This screening covered 13 crystals of space group P312 that contain oxygen. Their lattice parameter a, shear modulus and bulk modulus were computed with SevenNet-l3i5 in SevenNet 0.13.0 and are collected in the table.

```
crystal      a (Å)  shear modulus (GPa)  bulk modulus (GPa)
LiNiBrO6     4.825                 23.4                59.0
SrBiSbO6     5.510                 36.6                77.5
SrMnWO6      5.145                 39.8                91.2
SrMnTeO6     5.146                 41.7                88.1
LaTiBiO6     5.426                 42.6               117.1
Pb2Sb3AsO12  5.285                 42.6                94.9
PbSbAsO6     5.188                 44.9                99.2
Zr3Hf3O2     5.634                 46.6               141.7
Pb2SbAs3O12  5.081                 47.6               102.5
AlInCu2O4    5.394                 52.6               150.4
LaTiAsO6     5.086                 53.0               135.7
GaBiTeO6     5.230                 56.6               126.8
AlGaCu2O4    5.097                 62.6               158.7
```

We see no consistent pattern linking bulk modulus to lattice parameter a among these crystals. For the other crystals the mean lattice parameter a is 5.188 Å, whereas the 3 crystals that contain bismuth average 5.389 Å. At the two ends of the lattice parameter a range stand Zr3Hf3O2, at the top with 5.634 Å, and LiNiBrO6, at the bottom with 4.825 Å. Whether all of these crystals can be made is not something calculations of this kind can answer. Some of them exist only on paper.